Table of densities for crystals that contain selenium

This table collects calculated densities for 12 crystals that contain selenium, obtained with PBEsol+D4 in GPAW. The mean atomic mass is not a result of the calculations but follows from the formula.

```
crystal,structure,density (g/cm³),mean atomic mass (u)
Ta2Se,P4/nmm,13.55,146.96
PtTeSe,P3m1,10.53,133.88
PtSe2,CdI2 type,10.22,117.67
TaSe2,CdI2 type,9.19,112.96
CdSe,zinc blende,5.80,95.69
SnSe2,CdI2 type,6.19,92.22
Cd2SeS,P3m1,5.41,83.96
SnSeS,P3m1,5.54,76.58
CrSe2,CdI2 type,6.27,69.98
TiSe,NiAs type,6.49,63.42
TiSe,P4/nmm,4.99,63.42
Zn2SeS,P-4m2,4.94,60.45
```

Crystals with a higher mean atomic mass tend to have a higher density. Cd2SeS has a higher mean atomic mass than TiSe (NiAs type), 83.96 u against 63.42 u. Its density is nevertheless lower, 5.41 g/cm³ against 6.49 g/cm³. Cd2SeS and TiSe (NiAs type) differ in both mean atomic mass and volume per atom. Cd2SeS has the heavier atoms. Its volume per atom, 25.78 Å³ against 16.24 Å³, is also larger. The volume difference is the larger effect, so Cd2SeS is the less dense crystal. The tendency likewise fails for CdSe and CrSe2. With 95.69 u, CdSe exceeds CrSe2 (69.98 u) in mean atomic mass, yet the density of CdSe (5.80 g/cm³) is lower than that of CrSe2 (6.27 g/cm³). The atoms of CdSe are heavier on average, yet it is the less dense of the two. Its atoms take up more room, with a volume per atom of 27.39 Å³ against 18.52 Å³ for CrSe2. Density is mean atomic mass divided by volume per atom. The larger volume therefore accounts for the difference. Crystals that contain sulfur, 3 in number, have a mean density of 5.30 g/cm³, while the rest average 8.14 g/cm³. The density ranges from 4.94 g/cm³ for Zn2SeS to 13.55 g/cm³ for Ta2Se.